Computed Fermi velocity, lattice parameter c and mean nearest-neighbour distance for crystals of the WC type

The table lists Fermi velocity, lattice parameter c and mean nearest-neighbour distance for 13 crystals of the WC type. We compute all values with PBEsol in GPAW.

```
crystal  mean Fermi velocity (×10⁵ m/s)   c (Å)  mean nearest-neighbour distance (Å)
CrC                               3.766  2.6055                               2.0210
VS                                3.567  3.0544                               2.3607
MnCo                              3.181  3.9108                               2.4112
TaS                               6.508  3.3075                               2.4974
NbS                               5.865  3.2822                               2.4978
CoPt                              3.743  4.2177                               2.6160
LiRh                              4.361  4.3534                               2.6381
TiRh                              2.613  4.1325                               2.6396
OsMo                              4.961  4.4402                               2.7291
AgPt                              8.616  4.7489                               2.7611
TaCu                              4.816  4.5539                               2.7618
ZnAl                             14.674  4.5716                               2.7922
InAg                             11.255  4.5104                               2.9093
```

For the lattice parameter c, AgPt leads the table with 4.7489 Å, and CrC comes last with 2.6055 Å. We see a general tendency for a larger mean nearest-neighbour distance to go with a larger lattice parameter c.

Compare InAg with AgPt: the mean nearest-neighbour distance of InAg is larger (2.9093 Å against 2.7611 Å), and still its lattice parameter c is smaller, at 4.5104 Å against 4.7489 Å. One more counterexample comes from NbS and MnCo. For mean nearest-neighbour distance, we get 2.4978 Å for NbS and 2.4112 Å for MnCo. For lattice parameter c, we get 3.2822 Å for NbS and 3.9108 Å for MnCo. So NbS has the larger mean nearest-neighbour distance but the smaller lattice parameter c. Down one group of the periodic table the lattice parameter c increases step by step: VS 3.0544 Å, NbS 3.2822 Å, TaS 3.3075 Å.